**Calculated minimum direct gap, effective electron mass and mean nearest-neighbour distance for crystals of three elements**

The table lists minimum direct gap, effective electron mass and mean nearest-neighbour distance for 9 crystals of three elements. I calculated every value with rev-vdW-DF2, running VASP 6.6.1.

```
crystal	minimum direct gap (eV)	electron mass (mₑ)	mean nearest-neighbour distance (Å)
CrWSe4 (P-6m2)	0.4	1.420	2.49
Pb2TeSe (Pmn2_1)	0.5	0.141	3.09
Zn3PbO4 (R3m)	0.9	0.171	2.04
W2Te3Se (C2/m)	1.0	0.471	2.64
Sn4SeS7 (P3m1)	1.0	0.347	2.61
B2PN (C2/m)	1.1	0.239	1.56
GaInS3 (Cmc2_1)	1.7	0.186	2.35
GaB3N4 (C2/m)	1.8	0.710	1.51
AlB2N3 (Amm2)	3.0	0.487	1.50
```

Crystals with a larger mean nearest-neighbour distance mostly have a smaller minimum direct gap, though not in every case. Compare W2Te3Se with CrWSe4. The mean nearest-neighbour distance of W2Te3Se is larger (2.64 Å against 2.49 Å), and still its minimum direct gap of 1.0 eV is larger than that of CrWSe4, which is 0.4 eV. Looking at mean nearest-neighbour distance, Pb2TeSe comes out highest at 3.09 Å and AlB2N3 lowest at 1.50 Å.